The table below lists minimum direct gap and effective electron mass for 13 crystals that contain sulfur. All values are calculated, using rev-vdW-DF2 in CP2K 2026.2.

| crystal | structure | minimum direct gap (eV) | electron mass (mₑ) |
|---|---|---|---|
| GeBi3SbS7 | P3m1 | 0.48 | 0.2 |
| SiSnSe2S2 | P2/m | 0.70 | 0.3 |
| GePbSeS | Pm | 0.70 | 0.3 |
| Ga2SeS | P-6m2 | 0.82 | 0.1 |
| WMoTe3S | Pmc2_1 | 0.88 | 0.6 |
| RbAuH2S2 | Pm | 1.00 | 0.2 |
| ZrPt2SnS8 | P2 | 1.19 | 0.9 |
| NbReSe2S2 | Cm | 1.22 | 0.6 |
| Ge2SeS | Pmc2_1 | 1.23 | 0.3 |
| WMoSe3S | P2_1/m | 1.26 | 0.8 |
| MoSeS | R3m | 1.59 | 0.6 |
| Li5PS4Cl2 | Amm2 | 2.63 | 1.3 |
| SiS2 | Ibam | 2.93 | 0.9 |

Minimum direct gap and effective electron mass tend to go together. Where the minimum direct gap is larger, the effective electron mass is usually larger too. The trend breaks for MoSeS and ZrPt2SnS8. Their minimum direct gaps are 1.59 eV and 1.19 eV, their effective electron masses 0.6 mₑ and 0.9 mₑ. So MoSeS has the larger minimum direct gap but a smaller effective electron mass. There is a further exception in Ge2SeS and WMoTe3S. Ge2SeS has the larger minimum direct gap (1.23 eV against 0.88 eV), but its effective electron mass of 0.3 mₑ is smaller than the 0.6 mₑ of WMoTe3S. GeBi3SbS7 has the smallest minimum direct gap here, 0.48 eV. At the other end is SiS2, with 2.93 eV.